The table below lists the formation energy, volume per atom and net spin moment per atom of 12 crystals of space group Im-3 that contain lead, calculated with PBE+U in VASP. Note on the columns: the mean atomic mass is obtained from the formula, not from the calculations.

\begin{tabular}{lrrrr}
\hline
crystal & formation energy (eV/atom) & mean atomic mass (u) & volume per atom (Å³) & net moment per atom (μB) \\
\hline
Ti4Ni3PbO12 & -2.55 & 38 & 10.7 & 0.30 \\
Mn3Cr4PbO12 & -2.10 & 39 & 10.6 & 1.15 \\
Mn4Cr3PbO12 & -1.90 & 39 & 10.8 & 1.20 \\
Mn7PbO12 & -1.92 & 39 & 10.8 & 1.35 \\
Mn3Ni4PbO12 & -1.36 & 40 & 10.2 & 0.76 \\
Cr3Sn4PbO12 & -1.98 & 52 & 12.4 & 0.20 \\
Ni3Sn4PbO12 & -1.70 & 53 & 12.0 & 0.30 \\
Eu12Co6Pb & 0.08 & 125 & 30.6 & 4.33 \\
Gd12Ni6Pb & -0.31 & 129 & 25.4 & 4.66 \\
Gd12Co6Pb & -0.20 & 129 & 25.1 & 4.47 \\
Eu12Rh6Pb & -0.28 & 139 & 30.6 & 4.54 \\
EuOs4Pb12 & 0.46 & 200 & 29.0 & 0.42 \\
\hline
\end{tabular}

For the 7 entries that contain oxygen, the volume per atom averages 11.1 Å³. For all other entries it averages 28.1 Å³. In general, the larger the volume per atom, the higher the mean atomic mass, although the trend is not strict. Compare Ti4Ni3PbO12 and Mn3Ni4PbO12: the volume per atom is 10.7 Å³ for Ti4Ni3PbO12 and 10.2 Å³ for Mn3Ni4PbO12, so Ti4Ni3PbO12 has the larger volume per atom. Its mean atomic mass, however, is lower: 38 u against 40 u.